**Calculated volume per atom, elastic constant C33 and longitudinal speed of sound for crystals of space group P3m1 that contain oxygen**

Here are calculated values for 6 crystals of space group P3m1 that contain oxygen, covering volume per atom, elastic constant C33 and longitudinal speed of sound, obtained with PBEsol using VASP 6.6.1.

| crystal | volume per atom (Å³) | C33 (GPa) | longitudinal speed of sound (km/s) |
|---|---|---|---|
| Mg4SiGeO8 | 10.7 | 333 | 7.550 |
| ScGa2InO6 | 11.6 | 278 | 6.692 |
| ZrHfCO | 12.1 | 397 | 6.224 |
| Rb2KTaNb2O9 | 13.1 | 242 | 5.388 |
| Cd4SiGeO8 | 13.5 | 242 | 4.938 |
| MgHgO2 | 14.4 | 216 | 4.104 |

In this set, the order by longitudinal speed of sound is the order by volume per atom turned upside down, entry for entry. The volume per atom is largest for MgHgO2, at 14.4 Å³, and smallest for Mg4SiGeO8, at 10.7 Å³.